### Computed longitudinal speed of sound, bulk modulus and entropy at 298 K of crystals that contain nitrogen

This entry records longitudinal speed of sound, bulk modulus and entropy at 298 K of 12 crystals that contain nitrogen. The values were calculated with PBEsol, using VASP.

```
crystal            longitudinal speed of sound (km/s)  bulk modulus (GPa)  entropy at 298 K (J/(K·mol of atoms))
Ba2BrN (R-3m)                                    3.56               43.46                                  44.04
Sr3CaZn2N4 (Amm2)                                5.28               74.78                                  27.60
In4PN3 (P-43m)                                   5.14              109.56                                  25.90
Hf3TiN4 (Pm-3m)                                  6.61              291.66                                  20.65
In3BN4 (P-43m)                                   6.37              172.47                                  18.48
LuTi3N4 (Pm-3m)                                  8.15              260.76                                  17.63
ScGaN2 (Cm)                                      7.04              154.85                                  17.06
Zr4C3N (Pm-3m)                                   8.43              245.44                                  16.99
InAlN2 (R3m)                                     6.92              161.90                                  16.53
Ta2NbN3 (P-6m2)                                  7.30              355.99                                  16.11
ScAlN2 (C2/m)                                    9.01              183.90                                  13.41
B2PN (P3m1)                                     12.23              221.40                                   8.14
```

- Of the crystals listed, B2PN had the highest longitudinal speed of sound, 12.23 km/s, and Ba2BrN the lowest longitudinal speed of sound, 3.56 km/s.
- In most pairs of crystals, the one with the higher longitudinal speed of sound had the lower entropy at 298 K.
- LuTi3N4 and InAlN2 did not fit the tendency. LuTi3N4 had the higher longitudinal speed of sound, 8.15 km/s against 6.92 km/s, and still the higher entropy at 298 K, 17.63 J/(K·mol of atoms) against 16.53 J/(K·mol of atoms).